Calculated values of Debye temperature and mean nearest-neighbour distance are reported here for 10 crystals that contain niobium. They were obtained with UPET 0.3.1 at the PET-OMat-S level.

```
crystal       structure  elastic Debye temperature (K)  mean nearest-neighbour distance (Å)
Ta2Nb3N5             C2                            673                                 2.23
ZrTi3Nb2N6       P4/mmm                            667                                 2.13
Nb2CrWN4           Amm2                            655                                 2.17
TiNbO4           I4_1md                            597                                 2.00
ZrHfNbN3           Imm2                            519                                 2.23
TiNbAl3NiRu4       Amm2                            470                                 2.58
HfNbN            P4/nmm                            411                                 2.19
TaNb4Ru5           P2/m                            357                                 2.67
NbW2Mo             Pmmm                            354                                 2.77
Nb2Cr3Mo           R-3m                            345                                 2.64
```

The values of mean nearest-neighbour distance span the interval between 2.00 Å, for TiNbO4, and 2.77 Å, for NbW2Mo. On the whole, the Debye temperature tends to be lower where the mean nearest-neighbour distance is larger.

The trend does not hold for Ta2Nb3N5 and TiNbO4. The mean nearest-neighbour distance is larger for Ta2Nb3N5 (2.23 Å) than for TiNbO4 (2.00 Å), but the Debye temperature of Ta2Nb3N5, 673 K, is higher than the 597 K of TiNbO4. With a mean nearest-neighbour distance of 2.17 Å for Nb2CrWN4 and 2.19 Å for HfNbN, the two crystals are almost equal in this respect, but the Debye temperature is 655 K for Nb2CrWN4 and 411 K for HfNbN.